### Volume per atom and density across crystals that contain lithium

We calculated the volume per atom and density of 13 crystals that contain lithium with PBE, using VASP, and collect the values below. The mean atomic mass listed here is derived from the formula rather than calculated.

```
crystal     structure  volume per atom (Å³)  density (g/cm³)  mean atomic mass (u)
LiSb2          P6/mmm                 26.04              5.3                  83.5
Li3Au5          Im-3m                 16.30             12.8                 125.7
LiPb2          P6/mmm                 29.78              7.8                 140.4
LiC2             Cmmm                 13.21              1.3                  10.3
Li3NbBe2P4      P-4m2                 14.81              2.9                  25.6
LiBr        rock salt                 20.89              3.5                  43.4
LiCl            I-4c2                 21.94              1.6                  21.2
Li2O           I4/mmm                  8.21              2.0                  10.0
LiSn2            Pbam                 24.61              5.5                  81.5
Li4Ru            I4/m                 14.18              3.0                  25.8
Li4HgS3          P3m1                 17.94              3.8                  40.6
LiRu        CsCl type                 12.19              7.4                  54.0
Li3ZrN             P1                 14.46              2.9                  25.2
```

Li3Au5 reaches the highest density in the table (12.8 g/cm³), while LiC2 has the lowest (1.3 g/cm³). The mean atomic mass and the density tend to move together. Where the mean atomic mass is higher, the density is mostly higher too. An exception appears between LiSb2 (mean atomic mass 83.5 u, density 5.3 g/cm³) and LiRu (mean atomic mass 54.0 u, density 7.4 g/cm³). The mean atomic mass is higher for LiSb2, but its density is lower. The lower density of LiSb2 relative to LiRu comes from the room its atoms take up, 26.04 Å³ per atom versus 12.19 Å³, and this outweighs their higher mass.